# Band gap and effective electron mass of crystals of three elements

Below are 10 crystals of three elements with their band gap and effective electron mass. The values come from WC calculations run in FLEUR MaX-R8.1. The structures come from an earlier relaxation with PBE+D3(BJ).

```json
[
  {"crystal": "ZrHf3S8 (P-3m1)", "band gap (eV)": 0.68, "electron mass (mₑ)": 0.54},
  {"crystal": "BiClO (P4/nmm)", "band gap (eV)": 2.55, "electron mass (mₑ)": 0.37},
  {"crystal": "BiIO (P4/nmm)", "band gap (eV)": 1.51, "electron mass (mₑ)": 0.26},
  {"crystal": "ZnSiN2 (R3m)", "band gap (eV)": 0.71, "electron mass (mₑ)": 0.22},
  {"crystal": "MoTeSe (P6_3mc)", "band gap (eV)": 0.53, "electron mass (mₑ)": 0.48},
  {"crystal": "PtSnS4 (P3m1)", "band gap (eV)": 0.62, "electron mass (mₑ)": 0.54},
  {"crystal": "MgZnCl4 (C2/m)", "band gap (eV)": 4.27, "electron mass (mₑ)": 0.45},
  {"crystal": "ZrSn3S8 (P-3m1)", "band gap (eV)": 0.43, "electron mass (mₑ)": 0.58},
  {"crystal": "InAgCl4 (C2/m)", "band gap (eV)": 1.70, "electron mass (mₑ)": 0.46},
  {"crystal": "MoTeSe (R3m)", "band gap (eV)": 0.54, "electron mass (mₑ)": 0.48}
]
```

As a rule here, the effective electron mass is smaller in crystals whose band gap is larger. MgZnCl4 and ZnSiN2 go against this. Although MgZnCl4 has the larger band gap of the two (4.27 eV and 0.71 eV), its effective electron mass of 0.45 mₑ is larger than the 0.22 mₑ of ZnSiN2. Likewise, ZrHf3S8 has a larger band gap than MoTeSe (P6_3mc) (0.68 eV against 0.53 eV), while its effective electron mass is larger (0.54 mₑ against 0.48 mₑ). With WC, calculated band gaps tend to come out smaller than measured values.